The table below lists the elastic constant C13 and lattice parameter c of 7 crystals of space group R-3m that contain oxygen, calculated with PBEsol in SIESTA 5.4.2.

\begin{tabular}{lrr}
\hline
crystal & C13 (GPa) & c (Å) \\
\hline
RbKSn2O3 & 3.44 & 14.51 \\
LiAlO2 & 27.75 & 14.28 \\
NaAlO2 & 38.78 & 15.90 \\
LiInO2 & 45.92 & 15.07 \\
LiInAg6O4 & 70.53 & 16.45 \\
YCuO2 & 91.43 & 17.00 \\
CuBiO2 & 97.19 & 17.30 \\
\hline
\end{tabular}

Elastic constant C13 ranges from 3.44 GPa for RbKSn2O3 up to 97.19 GPa for CuBiO2. Crystals with a higher elastic constant C13 mostly have a larger lattice parameter c as well, though not in every case. One exception: LiAlO2 has the higher elastic constant C13 (27.75 GPa against 3.44 GPa for RbKSn2O3), yet its lattice parameter c (14.28 Å) is smaller than that of RbKSn2O3 (14.51 Å).